**Calculated entropy at 298 K, Poisson's ratio and band gap of crystals that contain calcium**

For 7 crystals that contain calcium, the entropy at 298 K, Poisson's ratio and band gap were calculated with PBEsol using Quantum ESPRESSO 7.5, and the values are given below.

```
crystal,entropy at 298 K (J/(K·mol of atoms)),Poisson's ratio,band gap (eV)
CaZn5 (P6/mmm),37.38,0.23,0.0
CaTl3 (Cu3Au type),54.62,0.32,0.0
Ca2Si (Pnma),32.39,0.25,0.1
SrCaTe2 (P4/mmm),43.51,0.24,1.4
CsCaH3 (cubic perovskite),21.55,0.18,2.9
Sr3CaO4 (Pm-3m),27.02,0.24,3.2
CaWO4 (I4_1/amd),23.80,0.35,4.4
```

Of all entries, CaTl3 has the highest entropy at 298 K, at 54.62 J/(K·mol of atoms), while CsCaH3 has the lowest, at 21.55 J/(K·mol of atoms). Crystals with a larger band gap tend to have a lower entropy at 298 K. This tendency is not followed by SrCaTe2 and CaZn5. Although SrCaTe2 has the larger band gap (1.4 eV, compared with 0.0 eV for CaZn5), its entropy at 298 K of 43.51 J/(K·mol of atoms) is higher than the 37.38 J/(K·mol of atoms) of CaZn5.